### Calculated band gap and volume per atom of crystals that contain lithium

So far I have finished 11 crystals that contain lithium. The table shows their band gap and volume per atom, all calculated with LDA in ABINIT 10.8.3.

```
crystal                band gap (eV)  volume per atom (Å³)
LiCdAs (half-Heusler)           0.00                  19.4
Li2TeO3 (Cc)                    2.59                  11.7
LiCdBi (half-Heusler)           0.00                  25.1
LiPd (CsCl type)                0.00                  12.1
LiMgN (half-Heusler)            2.47                   9.8
LiGaC (half-Heusler)            1.02                   9.6
SrLi3 (Cu3Au type)              0.00                  29.1
LiAlC (half-Heusler)            0.80                   9.4
Li4AlGa3C4 (P-43m)              1.14                   9.6
LiCu2Si (Heusler)               0.00                  11.0
Li2CuGe (F-43m)                 0.00                  12.1
```

Among these results, LiAlC has the smallest volume per atom (9.4 Å³) and SrLi3 the largest volume per atom (29.1 Å³). Broadly, a crystal with a larger volume per atom has a smaller band gap in these results. The trend does not hold for Li2TeO3 and LiAlC. Although the volume per atom of Li2TeO3 is larger (11.7 Å³ compared with 9.4 Å³), its band gap of 2.59 eV is larger than the 0.80 eV of LiAlC. The 3 crystals that contain carbon have a mean volume per atom of 9.5 Å³, while the others average 16.3 Å³.

As is usual for LDA, the calculated band gaps are likely smaller than measured ones.